### A table of density of states near the Fermi level, surface energy and work function for films that contain silver

For 15 films that contain silver, the density of states near the Fermi level, surface energy and work function were calculated with PBE using VASP, and the results are collected in the following table.

| crystal | crystal structure | film | DOS within 0.2 eV of the Fermi level (states/eV per atom) | surface energy (J/m²) | work function (eV) |
|---|---|---|---|---|---|
| SrCoAgAs2(100) | P4/nmm | 4.4 Å | 0.7 | 0.7 | 3.22 |
| LiAg(110) | CsCl type | 9.0 Å | 0.3 | 0.6 | 3.47 |
| BaAgRhAs2(100) | I-4m2 | 6.7 Å | 0.5 | 0.5 | 3.51 |
| Hf2Ag(100) | I4/mmm | 6.4 Å | 1.2 | 1.8 | 3.54 |
| ScAg(110) | CsCl type | 4.9 Å | 1.3 | 1.1 | 3.57 |
| Sc2Nb2AgAu(010) | Cm | 9.1 Å | 0.9 | 1.5 | 3.61 |
| In4CuAg(100) | I422 | 10.3 Å | 0.5 | 0.5 | 3.87 |
| CaAg4Bi2(10-10) | R-3m | 7.0 Å | 0.3 | 0.6 | 3.90 |
| In4NiAg(100) | I422 | 13.6 Å | 0.5 | 0.5 | 3.95 |
| AgAs2(001) | Pnnm | 6.8 Å | 0.3 | 0.6 | 4.07 |
| NiCuAgSn(110) | F-43m | 4.4 Å | 0.6 | 0.8 | 4.20 |
| TaAg3(111) | Cu3Au type | 9.6 Å | 1.6 | 0.9 | 4.36 |
| Ni3Ag2Sn2(001) | C2/m | 5.1 Å | 0.9 | 1.0 | 4.36 |
| CoAg(10-10) | R-3m | 4.7 Å | 1.4 | 1.1 | 4.53 |
| AgW4(010) | Fmmm | 6.7 Å | 0.9 | 2.6 | 4.76 |

On the whole, a higher density of states near the Fermi level goes with a higher surface energy in this table. For TaAg3(111) and AgW4(010) the tendency does not hold. With 1.6 states/eV per atom, the density of states near the Fermi level of TaAg3(111) is higher than the 0.9 states/eV per atom of AgW4(010), yet its surface energy, 0.9 J/m², is lower than 2.6 J/m².